# Computed values for crystals of space group P-6m2 that contain oxygen: minimum direct gaps

Below, the minimum direct gaps of 13 crystals of space group P-6m2 that contain oxygen are shown. These values were obtained from LAK calculations in VASP 6.6.1. For the structures, an earlier relaxation with PBEsol was used. The column of mean atomic mass comes from the formula, not from the calculations.

| crystal | mean atomic mass (u) | minimum direct gap (eV) |
|---|---|---|
| Cs6CuAuO2 | 109.00 | 1.791 |
| Rb6CuAuO2 | 80.53 | 1.286 |
| In2AgAuO4 | 74.81 | 1.389 |
| Y2AgAuO4 | 68.33 | 3.135 |
| Ga2AgAuO4 | 63.54 | 2.078 |
| Sc2AgAuO4 | 57.34 | 2.488 |
| HfGeO4 | 52.52 | 4.680 |
| GeSnO4 | 42.56 | 2.912 |
| AlGaIn2O6 | 42.23 | 3.083 |
| Y2ScAlO6 | 34.57 | 3.720 |
| TiGeO4 | 30.75 | 4.716 |
| Sc2TiN2O2 | 28.26 | 1.836 |
| SiGeO4 | 27.45 | 4.681 |

- At the top of the range in minimum direct gap stands TiGeO4, with 4.716 eV. At the bottom stands Rb6CuAuO2, with 1.286 eV.
- In most cases, a higher mean atomic mass goes with a smaller minimum direct gap. Exceptions may occur.
- One exception is Y2AgAuO4 compared with Sc2TiN2O2: Y2AgAuO4 has the higher mean atomic mass of the two (68.33 u against 28.26 u), yet its minimum direct gap is larger (3.135 eV against 1.836 eV).
- Averaged over the 4 crystals that contain germanium, the minimum direct gap is 4.247 eV. Averaged over the others, it is 2.312 eV.

These results do not establish that all of the crystals can be made. Some exist only on paper.